**A table of films with (0001) faces with ionisation energy, surface energy, mean nearest-neighbour distance and minimum direct gap**

The ionisation energy, surface energy, mean nearest-neighbour distance and minimum direct gap below are computed values. We got them with PBEsol in VASP, for 9 films with (0001) faces.

```
crystal         crystal structure   film  ionisation energy (eV)  surface energy (J/m²)  mean nearest-neighbour distance (Å)  minimum direct gap (eV)
SiO2(0001)                 P3_221  5.5 Å                     8.3                    2.4                                 1.58                     3.61
MgTiO3(0001)                  R-3  9.2 Å                     6.0                    1.1                                 1.89                     3.67
La2O3(0001)                 P-3m1  6.0 Å                     5.6                    0.8                                 2.41                     4.06
CaMg2Bi2(0001)              P-3m1  7.6 Å                     3.9                    0.6                                 2.91                     0.68
Bi2O3(0001)                  R-3c  4.6 Å                     4.6                    0.5                                 2.15                     1.94
LaCl3(0001)                P6_3/m  8.6 Å                     7.1                    0.4                                 2.78                     3.97
Na3Sb(0001)              P6_3/mmc  9.5 Å                     2.9                    0.3                                 3.08                     0.60
K3Sb(0001)               P6_3/mmc  5.3 Å                     2.3                    0.2                                 3.53                     0.63
CO2(0001)                  P3_121  6.1 Å                     9.2                   -0.7                                 1.32                     5.24
```

Put the minimum direct gap next to the ionisation energy. Mostly, when one goes up, so does the other. The trend isn't perfect. Compare La2O3(0001) with SiO2(0001). Minimum direct gap: 4.06 eV and 3.61 eV. Ionisation energy: 5.6 eV and 8.3 eV. So La2O3(0001) has the larger minimum direct gap, but its ionisation energy is lower.

For the minimum direct gap, the two ends are CO2(0001) at 5.24 eV and Na3Sb(0001) at 0.60 eV. Mean minimum direct gap: 3.70 eV for the 5 crystals that contain oxygen, 1.47 eV for the others.